For 10 crystals that contain phosphorus, the minimum direct gaps given here were calculated with AM05, using Quantum ESPRESSO. The crystal structures had been relaxed with PBE before these calculations were performed. No calculation enters the mean atomic mass, which is determined by the formula of each crystal.

```
crystal	structure	minimum direct gap (eV)	mean atomic mass (u)
K4BeP2	R-3m	1.22	32.5
K4ZnP2	R-3m	1.08	40.5
Al4As3P	R3m	1.85	45.5
AlGa4P5	I-4m2	1.55	46.1
AlGa5P6	P3m1	1.29	46.8
Al6As5P	P31m	1.70	47.3
Al2InAs2P	Imm2	1.05	58.3
K4HgP2	R-3m	1.06	59.8
Ga4As3P	R3m	0.36	66.8
Ga4As3P	Cm	0.40	66.8
```

The minimum direct gap ranges from 0.36 eV for Ga4As3P (R3m) to 1.85 eV for Al4As3P. Taken as a whole, the data suggest that a higher mean atomic mass is usually accompanied by a smaller minimum direct gap.

One departure from this pattern concerns Al6As5P and K4ZnP2. The mean atomic mass of Al6As5P is higher (47.3 u against 40.5 u), while its minimum direct gap is larger (1.70 eV against 1.08 eV). For the subset of 5 crystals that contain aluminium, the average minimum direct gap amounts to 1.49 eV, whereas the other crystals give an average of 0.82 eV.